We calculated band gap, electron affinity and ionisation energy for 10 films that contain silver. All values come from PBE+D3(BJ) calculations carried out in CP2K. The geometries of the crystals come from an earlier relaxation with PBEsol.

| crystal | crystal structure | film | band gap (eV) | electron affinity (eV) | ionisation energy (eV) |
|---|---|---|---|---|---|
| LiAgF4(001) | P2_1/c | 8.1 Å | 1.2 | 7.860 | 9.078 |
| AlInAg2Se4(100) | I-4 | 9.0 Å | 0.6 | 5.102 | 5.702 |
| Ag2O(111) | Pn-3m | 8.1 Å | 0.5 | 4.581 | 5.120 |
| CuAgBr2(11-20) | R3m | 8.1 Å | 1.0 | 4.265 | 5.278 |
| AgBi2S3Br(010) | P2_1/m | 4.0 Å | 1.5 | 4.018 | 5.481 |
| AgGaS2(110) | I-42d | 4.0 Å | 2.6 | 3.747 | 6.311 |
| LiAgTe(110) | half-Heusler | 9.2 Å | 1.2 | 3.166 | 4.379 |
| Na3LiAgBr2Cl3(100) | Imm2 | 7.9 Å | 2.4 | 3.106 | 5.494 |
| LaZnAgAs2(11-20) | P3m1 | 8.6 Å | 0.7 | 3.084 | 3.784 |
| KAgTe(100) | P4/nmm | 14.2 Å | 0.7 | 2.503 | 3.247 |

Among these crystals, LiAgF4(001) has the largest electron affinity, 7.860 eV, and KAgTe(100) has the smallest, 2.503 eV. In most pairs of crystals, the one with the higher ionisation energy also has the larger electron affinity. The tendency does not hold for AgGaS2(110) and Ag2O(111). Although the ionisation energy of AgGaS2(110) is higher (6.311 eV compared with 5.120 eV), its electron affinity of 3.747 eV is smaller than the 4.581 eV of Ag2O(111).